# Computed volume per atom and formation energy across crystals of space group Fd-3m

Below are 13 crystals of space group Fd-3m with their volume per atom and formation energy. All values were calculated in CP2K 2026.2 at the LDA level. With LDA, expect slightly undersized volumes and hence slightly high densities.

| crystal | volume per atom (Å³) | formation energy (eV/atom) |
|---|---|---|
| Ge3N4 | 9.6 | -0.400 |
| TiO2 | 23.6 | -3.167 |
| AlCd | 19.4 | 0.219 |
| Ti2Ge | 16.9 | -0.090 |
| Ti2B | 13.7 | -0.252 |
| Bi2O3 | 17.0 | -1.166 |
| Ti2Si | 16.3 | -0.111 |
| Ti2C | 12.7 | -0.725 |
| Ga3Te4 | 27.8 | -0.164 |
| Sb2O3 | 16.1 | -1.320 |
| In3Te4 | 33.0 | -0.235 |
| MgZnSe2 | 19.1 | -0.784 |
| Zr2CO | 12.0 | -2.053 |

In this table the volume per atom and the formation energy show no clear relation. Averaged over the 4 crystals that contain oxygen, the formation energy is -1.926 eV/atom. The remaining crystals average -0.282 eV/atom.